For 20 crystals of space group P4/mmm, density and mean nearest-neighbour distance were computed. The method was PET-OMat-S, and the program was UPET. The table shows the results. The mean atomic mass follows directly from the formula. It was not calculated.

| crystal | density (g/cm³) | mean nearest-neighbour distance (Å) | mean atomic mass (u) |
|---|---|---|---|
| Nb3Co12Mo | 9.398 | 2.536 | 67.6 |
| WSeO6 | 5.496 | 1.873 | 44.9 |
| In2PN | 6.585 | 2.577 | 68.7 |
| CoAg | 9.557 | 2.690 | 83.4 |
| TlCu4S3 | 6.491 | 2.459 | 69.3 |
| Mn6GeSnC2 | 7.915 | 2.078 | 54.5 |
| Fe2NiPt | 12.034 | 2.600 | 91.4 |
| Ba2SrTi3O9 | 5.606 | 2.156 | 43.3 |
| MnFe6Ge | 8.347 | 2.450 | 57.8 |
| Cs3RbCl4 | 3.607 | 3.580 | 78.2 |
| K2SnPbCl6 | 2.848 | 3.032 | 61.7 |
| Al2NiRh | 6.984 | 2.536 | 53.9 |
| La2In8Ir | 8.130 | 3.102 | 126.2 |
| Mn2GaCo4Si | 8.055 | 2.442 | 55.4 |
| ReMo3 | 12.609 | 2.727 | 118.5 |
| CsYTi2O6 | 5.506 | 2.120 | 41.4 |
| TiVFe2 | 7.056 | 2.508 | 52.6 |
| LiZrPt6 | 16.913 | 2.769 | 158.6 |
| TiPt | 12.693 | 2.766 | 121.5 |
| Fe4CoPd5 | 9.880 | 2.676 | 81.4 |

Crystals with a higher mean atomic mass mostly have a higher density as well. Compare Cs3RbCl4 and Mn6GeSnC2. For Cs3RbCl4, the mean atomic mass is 78.2 u, for Mn6GeSnC2 it is 54.5 u. So the mean atomic mass of Cs3RbCl4 is higher. But the density of Cs3RbCl4, 3.607 g/cm³, is lower than that of Mn6GeSnC2, 7.915 g/cm³. Density is mean atomic mass divided by volume per atom. For Cs3RbCl4 the mean atomic mass is higher than for Mn6GeSnC2. But the volume per atom is 36.0 Å³ against 11.4 Å³. The larger volume makes Cs3RbCl4 the less dense crystal. TlCu4S3 and Mn2GaCo4Si likewise do not follow the tendency. For TlCu4S3, the mean atomic mass is 69.3 u. For Mn2GaCo4Si, it is 55.4 u. The density is 6.491 g/cm³ for TlCu4S3 and 8.055 g/cm³ for Mn2GaCo4Si. So TlCu4S3 has the higher mean atomic mass, but its density is lower. Why is TlCu4S3 less dense than Mn2GaCo4Si, with heavier atoms? Its volume per atom is larger, 17.7 Å³ against 11.4 Å³. Since density is mean atomic mass over volume per atom, this fully explains it.